# Computed band gaps of crystals that contain lead

The table lists the band gaps of 9 crystals that contain lead, calculated with PBEsol in Quantum ESPRESSO. Prior to these calculations, the structures were relaxed with r2SCAN. The column of mean atomic mass is determined by the formula, not by the calculations.

```
crystal     structure  mean atomic mass (u)  band gap (eV)
Ba2PbO4          Pbam                    78            1.2
SnPb3Te4       P4/mmm                   156            0.3
Ba2Sn3PbO9     P4/mmm                    65            0.9
WPb2           P6_222                   199            0.0
HfPbO3           I4/m                    87            2.3
Pb2SeS           R-3m                   131            0.3
K2PbF6          Fm-3m                    44            3.6
ZnPb2Te3       I4/mmm                   144            0.0
HfSnPb2O6        Pmm2                    81            2.7
```

A higher mean atomic mass is, in most cases, accompanied by a smaller band gap. Compared with Ba2Sn3PbO9, HfPbO3 has a higher mean atomic mass (87 u against 65 u) but a larger band gap (2.3 eV against 0.9 eV), contrary to the trend.